Maximum zone-centre phonon frequency without LO shift, Young's modulus and transverse speed of sound computed for crystals of space group Cm

Listed below are maximum zone-centre phonon frequency without LO shift, Young's modulus and transverse speed of sound for 16 crystals of space group Cm. None of the values is measured, since all come from MACE-MPA-0 calculations in MACE.

```
crystal      max. phonon at Γ, no LO shift (cm⁻¹)  Young's modulus (GPa)  transverse speed of sound (km/s)
GeSn2Pb3                                    177.6                  22.85                              1.09
LiZrTiBiO6                                  823.6                  60.55                              2.19
MgZn3Cd3O7                                  513.4                  79.51                              2.27
MgZnSn2O6                                   624.0                  70.98                              2.30
CdCu2SiSeS3                                 449.4                  64.79                              2.33
Zn5FeO6                                     492.6                  91.73                              2.51
La2SiGeO7                                   914.1                  85.05                              2.56
Co2CuPt                                     226.4                 214.54                              2.57
Co2NiRuSi8                                  359.6                 103.79                              2.69
Al4In2As5P                                  398.5                  79.19                              2.70
YGa5N6                                      649.5                 129.67                              2.91
In2SiGeO7                                  1008.5                 137.25                              3.17
Y2TiSiO7                                    888.1                 105.12                              3.18
MgCo5O6                                     489.6                 141.55                              3.36
SiGe4C5                                     830.3                 223.16                              4.10
Si11Ge                                      412.9                 129.75                              4.53
```

The transverse speed of sound and the maximum zone-centre phonon frequency without LO shift do not appear to be related in any clear way in these data. The mean maximum zone-centre phonon frequency without LO shift is 719.2 cm⁻¹ over the 8 crystals that contain oxygen. Over all other crystals it is 438.0 cm⁻¹.